Results for point defects in crystals that contain copper: maximum shift of a host atom and outward shift of the neighbours

For each of 15 point defects in crystals that contain copper, the table lists the maximum shift of a host atom and outward shift of the neighbours. These are computed values, obtained with SevenNet-0 as implemented in SevenNet.

```
crystal    crystal structure                                                                               defect  max. shift of a host atom (Å)  mean outward shift of neighbours (Å)
Ba2CuO2F                R-3m                                                          O vacancy, cell of 41 atoms                           0.36                                 -0.17
Cu2O                    Cmme  Cu vacancy (site 1 of 2), +2.4% biaxial strain in the (110) plane, cell of 23 atoms                           0.27                                 -0.14
Ba2CuBrO2               R-3m                                                          O vacancy, cell of 23 atoms                           0.12                                 -0.12
Al4NiCuW2             P4/mmm                                                         Ni vacancy, cell of 31 atoms                           0.52                                 -0.08
Al5Cu                   Cmmm                                           Al vacancy (site 3 of 3), cell of 35 atoms                           0.48                                 -0.04
CaCuO2                P4/mmm                                                          O vacancy, cell of 31 atoms                           0.18                                 -0.04
GaCuO2              P6_3/mmc                                                  Ga-on-Cu antisite, cell of 32 atoms                           0.11                                 -0.03
NiCu                  P4/nmm                                                         Ni vacancy, cell of 31 atoms                           0.03                                 -0.02
CuRh2Se4              spinel                                                  Rh-on-Cu antisite, cell of 28 atoms                           0.02                                 -0.01
AlGaCu2S4              P-3m1                                                         Ga vacancy, cell of 31 atoms                           0.53                                  0.02
Al4CuRu                 R-3m                                                  Cu-on-Ru antisite, cell of 24 atoms                           0.03                                  0.02
AlGaCu2O4              P-3m1        Cu-on-Ga antisite, −1.2% biaxial strain in the (0001) plane, cell of 32 atoms                           0.03                                  0.03
Al2CoCu               P4/mmm                                                  Cu-on-Co antisite, cell of 32 atoms                           0.09                                  0.06
Na6CuAuO4               Cmmm                                           Na vacancy (site 3 of 4), cell of 47 atoms                           0.38                                  0.15
CuBiSeO               P4/nmm                                                         Bi vacancy, cell of 31 atoms                           0.19                                  0.19
```

The maximum shift of a host atom does not follow the outward shift of the neighbours in any clear way here. Of the crystals in the table, the Bi vacancy in CuBiSeO has the largest outward shift of the neighbours (0.19 Å) and the O vacancy in Ba2CuO2F the smallest (-0.17 Å).